**Reading a table of surface energy and density of states near the Fermi level for films with (100) faces that contain carbon**

We calculated the surface energy and density of states near the Fermi level of 10 films with (100) faces that contain carbon with PBEsol, running the calculations in Quantum ESPRESSO. The table gathers the results.

```
crystal	crystal structure	film	surface energy (J/m²)	DOS within 0.2 eV of the Fermi level (states/eV per atom)
ZrHfC2(100)	P4/nmm	9.8 Å	3.70	0.355
Nb2C(100)	Pnma	10.9 Å	3.43	0.710
Nb2CN(100)	Imm2	7.6 Å	3.34	0.728
Nb3CN2(100)	C2/m	9.4 Å	3.05	0.477
Ti2V2CN(100)	C2/m	10.2 Å	2.72	0.728
Ti2BC(100)	P2_1/m	13.1 Å	1.84	0.290
Hf6CN5(100)	C2/m	20.3 Å	1.57	0.267
Si3GeC2(100)	I-4m2	6.5 Å	1.37	0.200
Si2C(100)	Imma	7.7 Å	1.35	0.294
Si2GeC(100)	P-4m2	15.6 Å	0.53	0.110
```

There is a tendency here, though not a strict law. A higher surface energy generally goes with a higher density of states near the Fermi level. The trend breaks for ZrHfC2(100) and Ti2V2CN(100): ZrHfC2(100) has a higher surface energy (3.70 J/m², against 2.72 J/m² for Ti2V2CN(100)), but the density of states near the Fermi level of ZrHfC2(100) is lower, at 0.355 states/eV per atom against 0.728 states/eV per atom.